Table of band gaps for crystals of two elements

This page collects 13 crystals of two elements together with their band gaps, which we calculated with G0W0@PBE using VASP. These calculations start from structures that had already been relaxed with PBE. The mean atomic mass is included for reference and is fixed by the formula, not by any calculation.

\begin{tabular}{lrrr}
\hline
crystal & structure & band gap (eV) & mean atomic mass (u) \\
\hline
InBr & CsCl type & 1.89 & 97 \\
InS & Pnnm & 2.30 & 73 \\
LiI & rock salt & 6.03 & 67 \\
Li3Bi & P6\_3/mmc & 0.84 & 57 \\
YN & NiAs type & 0.91 & 51 \\
SnO2 & P4\_2/nmc & 1.43 & 50 \\
Si2Ge & C2/m & 0.88 & 43 \\
Mg2Ge & antifluorite & 0.55 & 40 \\
SrO2 & I4/mmm & 5.19 & 40 \\
Si5Ge & I-4m2 & 1.06 & 36 \\
TiC & P3m1 & 0.25 & 30 \\
CO2 & P4\_12\_12 & 9.68 & 15 \\
LiC & Immm & 5.48 & 9 \\
\hline
\end{tabular}

In this table the mean atomic mass and the band gap show no clear relation to each other. Splitting the table helps here: the 3 crystals that contain oxygen reach a mean band gap of 5.43 eV, and the remaining ones 2.02 eV. The largest band gap in the table belongs to CO2 (9.68 eV), and the smallest to TiC (0.25 eV).